## Table of formation energy, density of states near the Fermi level and Fermi velocity for crystals of space group P2/m that contain niobium

For 12 crystals of space group P2/m that contain niobium, the formation energy, density of states near the Fermi level and Fermi velocity given here come from PBEsol calculations run in GPAW.

```
crystal,formation energy (eV/atom),DOS within 0.2 eV of the Fermi level (states/eV per atom),mean Fermi velocity (×10⁵ m/s)
ZrNb3,0.06,1.53,3.5
ScNb3,0.11,1.33,3.1
TiNbMo2,-0.08,1.14,3.9
HfNbMo2,0.02,1.06,4.3
Nb3W,-0.03,1.05,4.8
ScNbMo2,0.09,1.00,4.0
MgNbMo2,0.23,0.74,4.0
NbVMo2,-0.07,0.72,5.3
TaNbW2,-0.06,0.68,5.9
TaNbMo2,-0.09,0.65,6.2
NbMo3,-0.08,0.50,7.0
NbW2Mo,-0.07,0.42,7.7
```

NbW2Mo has the highest Fermi velocity in the table (7.7 ×10⁵ m/s), and ScNb3 has the lowest Fermi velocity (3.1 ×10⁵ m/s). Where the density of states near the Fermi level is higher, the Fermi velocity is mostly lower.

Nb3W and MgNbMo2 go against this tendency: Nb3W has the higher density of states near the Fermi level (1.05 states/eV per atom against 0.74 states/eV per atom), yet its Fermi velocity is higher (4.8 ×10⁵ m/s against 4.0 ×10⁵ m/s). For the 3 crystals that contain tungsten, the mean Fermi velocity comes to 6.1 ×10⁵ m/s, while the other crystals give 4.6 ×10⁵ m/s.